The table below lists the maximum shift of a host atom and defect formation energy of 11 point defects in crystals that contain tellurium, all calculated with PET-MAD-S 1.6 in UPET.

| crystal | crystal structure | defect | max. shift of a host atom (Å) | defect formation energy (eV) |
|---|---|---|---|---|
| Ga2TeSe | – | Ga vacancy (site 2 of 6), sheet, cell of 35 atoms | 1.040 | 1.592 |
| Cd4Te2SeS | Pm | Te vacancy (site 1 of 2), cell of 31 atoms | 0.868 | 2.037 |
| HfTeSe | – | Se vacancy, sheet, cell of 35 atoms | 0.426 | 3.378 |
| SnPb4Te3S2 | R-3m | S-on-Pb antisite (next to 6 Te), cell of 30 atoms | 0.328 | 1.971 |
| Cd3TeSeS | P3m1 | Te-on-S antisite, cell of 24 atoms | 0.312 | 0.441 |
| Pb4TeSe3 | Cmmm | Se-on-Pb antisite (next to 4 Se and 2 Te), cell of 32 atoms | 0.310 | 2.119 |
| Sb2TeSe2 | – | Sb vacancy (next to 3 Se and 3 Te), sheet, cell of 34 atoms | 0.289 | 1.168 |
| Cd2TeSe | P3m1 | Se-on-Te antisite, cell of 36 atoms | 0.158 | -0.406 |
| Zn2TeSe | P-4m2 | Se-on-Te antisite, cell of 32 atoms | 0.127 | -0.566 |
| BiSbTe2Se | – | Te-on-Se antisite (next to 3 Sb), sheet, cell of 20 atoms | 0.056 | 0.100 |
| PdPtTe4 | P2_1/c | Pd-on-Pt antisite, cell of 24 atoms | 0.023 | -0.160 |

- The table showed a tendency for the maximum shift of a host atom to be larger in crystals whose defect formation energy was higher.
- Against this tendency, the maximum shift of a host atom of the Se-on-Pb antisite in Pb4TeSe3 (0.310 Å) was smaller than that of the Ga vacancy in Ga2TeSe (1.040 Å), even though the Se-on-Pb antisite in Pb4TeSe3 had the higher defect formation energy (2.119 eV against 1.592 eV).
- Of the crystals in the table, the Se vacancy in HfTeSe had the highest defect formation energy (3.378 eV) and the Se-on-Te antisite in Zn2TeSe the lowest defect formation energy (-0.566 eV).

All defects were treated as neutral, and the energies refer to atoms exchanged with the pure elements.